This table covers band gaps for 14 crystals that contain scandium. The numbers come from calculations. They were run in VASP 6.6.1 with r2SCAN+rVV10. The crystal structures were relaxed beforehand with PBE. The atomic mass column needs no calculation. The formula fixes it.

| crystal | structure | band gap (eV) | mean atomic mass (u) |
|---|---|---|---|
| ScAg | CsCl type | 0.000 | 76.41 |
| YScSb4 | Amm2 | 0.000 | 103.48 |
| ScHfRu2 | P4/mmm | 0.000 | 106.40 |
| Sc2AlP3 | Immm | 0.000 | 34.97 |
| ScAl2N3 | Cc | 3.385 | 23.49 |
| ScAl2InN4 | Pm | 2.581 | 33.72 |
| YScAl2N4 | Pm | 2.737 | 30.48 |
| Sc2ZrPbO6 | Pmn2_1 | 3.455 | 48.43 |
| Ba2ScTaO6 | Pmm2 | 1.632 | 59.66 |
| Sc2In3N5 | R-3m | 1.722 | 50.44 |
| ScAl4InN6 | Cm | 3.198 | 29.31 |
| Sc5In2N7 | R-3m | 0.760 | 39.46 |
| Sc2O3 | R-3c | 4.694 | 27.58 |
| Sc2MnS4Cl2 | I4/mmm | 0.000 | 38.22 |

There is an inverse trend here. Where the mean atomic mass is higher, the band gap is mostly smaller. An exception is Sc2ZrPbO6 compared with ScAl2InN4. Its mean atomic mass is higher: 48.43 u versus 33.72 u. Its band gap is larger: 3.455 eV versus 2.581 eV. Split the table into two groups. The 3 crystals that contain oxygen have a mean band gap of 3.260 eV. The rest average 1.308 eV.